We calculated the density of states near the Fermi level and change in volume per atom of 9 point defects in crystals that contain sulfur. The method was r2SCAN+D3(BJ), and the program was the unnamed code.

| crystal | crystal structure | defect | DOS within 0.4 eV of the Fermi level (states/eV per atom) | change in volume (%) |
|---|---|---|---|---|
| NbSeS | Pm | 12.5% Bi | 0.423 | 4.363 |
| TaWMoS6 | P3m1 | Te-doped, cell of 36 atoms | 0.238 | 2.145 |
| GeSeS | P-3m1 | 4.17% In | 0.174 | 0.733 |
| NbS2 | CdI2 type | Ta-doped, cell of 27 atoms | 0.489 | 0.197 |
| TaS2 | R3m | 25% Nb | 0.519 | −0.054 |
| NbWSe2S2 | Pm | 12.5% P | 0.476 | −0.188 |
| NbMoS4 | Cm | P-doped, cell of 36 atoms | 0.490 | −0.330 |
| TaW3Te2S6 | P3m1 | Sb-doped, cell of 36 atoms | 0.168 | −0.450 |
| HfNbSnS6 | P3m1 | Ti-doped, cell of 36 atoms | 0.264 | −1.285 |

- For these crystals, the density of states near the Fermi level and the change in volume per atom do not seem to be related.
- Of the crystals here, 5 contain niobium. For them the mean density of states near the Fermi level is 0.428 states/eV per atom, against 0.275 states/eV per atom for the others.
- The density of states near the Fermi level is highest for TaS2 with 25% Nb (0.519 states/eV per atom) and lowest for Sb-doped TaW3Te2S6 (0.168 states/eV per atom).